## Table: elastic constant C33, shear modulus, mean nearest-neighbour distance and elastic constant C12 for crystals of space group P4/mmm

Here are the calculated elastic constant C33, shear modulus, mean nearest-neighbour distance and elastic constant C12 for 11 crystals of space group P4/mmm, obtained with EAM in LAMMPS 22 Jul 2025.

| crystal | C33 (GPa) | shear modulus (GPa) | mean nearest-neighbour distance (Å) | C12 (GPa) |
|---|---|---|---|---|
| Zr2TiAl | 86.4 | 22.36 | 3.044 | 57.63 |
| Al5Ni | 93.8 | 31.02 | 2.759 | 56.59 |
| Cu2AgAu | 122.1 | 28.18 | 2.700 | 101.41 |
| NiAu2Pd | 175.2 | 39.37 | 2.702 | 119.80 |
| Fe2Co2NiPd | 180.2 | 50.53 | 2.465 | 156.71 |
| FeNiPd2 | 193.4 | 50.50 | 2.641 | 141.65 |
| AlAuPd6 | 198.9 | 41.94 | 2.780 | 149.26 |
| Fe3Pd2Pt | 204.0 | 56.48 | 2.628 | 114.03 |
| TiFe2Mo | 222.3 | 75.59 | 2.605 | 134.88 |
| Co6PdPt | 225.9 | 57.38 | 2.561 | 167.11 |
| TiTaMo6 | 370.4 | 105.62 | 2.750 | 160.67 |

TiTaMo6 has the highest shear modulus in the table (105.62 GPa). The lowest shear modulus belongs to Zr2TiAl (22.36 GPa). As a tendency, a higher shear modulus goes with a higher elastic constant C33. Compare Fe2Co2NiPd with AlAuPd6: shear modulus 50.53 GPa against 41.94 GPa, elastic constant C33 180.2 GPa against 198.9 GPa. The shear modulus of Fe2Co2NiPd is higher, and still its elastic constant C33 is lower.